For 10 crystals of space group P4/mmm that contain indium, the formation energy, lattice parameter c and volume per atom were calculated in VASP with PBE+U, and the table collects the results. The mean atomic mass was derived from the formula rather than computed.

| crystal | formation energy (eV/atom) | c (Å) | volume per atom (Å³) | mean atomic mass (u) |
|---|---|---|---|---|
| Gd2In8Pt | -0.427 | 12.187 | 24.71 | 129.8 |
| Eu2In8Ir | -0.343 | 12.533 | 25.73 | 128.6 |
| Eu2In8Pd | -0.388 | 12.566 | 26.05 | 120.8 |
| Gd2In8Co | -0.309 | 12.265 | 23.86 | 117.5 |
| Gd2In8Ni | -0.339 | 12.184 | 23.95 | 117.4 |
| Gd2In8Fe | -0.261 | 12.357 | 24.07 | 117.2 |
| Eu2In8Co | -0.260 | 12.571 | 25.17 | 116.5 |
| Eu2In8Ni | -0.303 | 12.535 | 25.23 | 116.5 |
| Eu4Ga8In8Cu3 | -0.255 | 11.899 | 22.59 | 98.9 |
| Gd2MnGa6In2 | -0.352 | 11.232 | 20.56 | 92.5 |

Of all entries, the lattice parameter c was largest for Eu2In8Co (12.571 Å) and smallest for Gd2MnGa6In2 (11.232 Å). Crystals with a larger lattice parameter c mostly had a larger volume per atom as well. Eu2In8Co and Eu2In8Ir went against this. Eu2In8Co had the larger lattice parameter c, 12.571 Å against 12.533 Å, but its volume per atom, 25.17 Å³, was smaller than the 25.73 Å³ of Eu2In8Ir. The mean lattice parameter c was 12.045 Å for the 5 crystals that contain gadolinium, against 12.421 Å for the rest.